Below are the transverse speed of sound and density of 9 crystals of space group P-6m2 that contain nitrogen. All values come from PET-OMat-S calculations run in UPET 0.3.1.

<table>
<tr><th>crystal</th><th>transverse speed of sound (km/s)</th><th>density (g/cm³)</th></tr>
<tr><td>V2CN</td><td>4.131</td><td>5.1</td></tr>
<tr><td>HfV5N6</td><td>4.442</td><td>7.9</td></tr>
<tr><td>TaNbVN3</td><td>4.630</td><td>9.9</td></tr>
<tr><td>TiTaN2</td><td>3.761</td><td>10.5</td></tr>
<tr><td>TaVN2</td><td>4.519</td><td>11.0</td></tr>
<tr><td>ScV2IN2</td><td>3.562</td><td>5.9</td></tr>
<tr><td>WMo3N4</td><td>3.547</td><td>10.8</td></tr>
<tr><td>TaNb2VN4</td><td>4.729</td><td>9.4</td></tr>
<tr><td>Ta2WCN2</td><td>3.602</td><td>14.8</td></tr>
</table>

We see no clear link between the transverse speed of sound and the density for these crystals. The transverse speed of sound barely differs between ScV2IN2 (3.562 km/s) and WMo3N4 (3.547 km/s), yet the density is 5.9 g/cm³ for the first and 10.8 g/cm³ for the second.